# Crystals of space group R3m, density and mean nearest-neighbour distance

For 13 crystals of space group R3m I calculated the density and mean nearest-neighbour distance with MACE-MPA-0, running the calculations in MACE. The table lists the results. The column with the mean atomic mass comes from the formulas, not from the calculations.

```
crystal	mean atomic mass (u)	density (g/cm³)	mean nearest-neighbour distance (Å)
Al3In2N5	38.06	5.001	1.96
Al2B3As5	46.10	4.348	2.16
Al3CoCu3	47.22	6.061	2.53
GaB3As4	50.23	5.291	2.12
ScAgS2	54.24	4.213	2.53
Al2Ga2As3P	56.14	4.083	2.44
Ga5SbP4	59.43	4.395	2.40
MgAlGaSe4	62.41	4.215	2.50
GeSn5C4	71.42	6.455	2.25
MgAlGa3CdSe8	71.76	5.066	2.59
RbLuSO	77.12	6.101	2.60
Ga2In2As3P	78.10	5.000	2.51
Y2CoAgBi2	127.10	8.526	2.78
```

In this table Y2CoAgBi2 reaches the largest mean nearest-neighbour distance, 2.78 Å, while Al3In2N5 has the smallest mean nearest-neighbour distance, 1.96 Å. Most crystals with a larger mean nearest-neighbour distance also come out with a higher mean atomic mass. Against this tendency, the mean atomic mass of Al3CoCu3 (47.22 u) is lower than that of GeSn5C4 (71.42 u), although Al3CoCu3 has a larger mean nearest-neighbour distance (2.53 Å against 2.25 Å).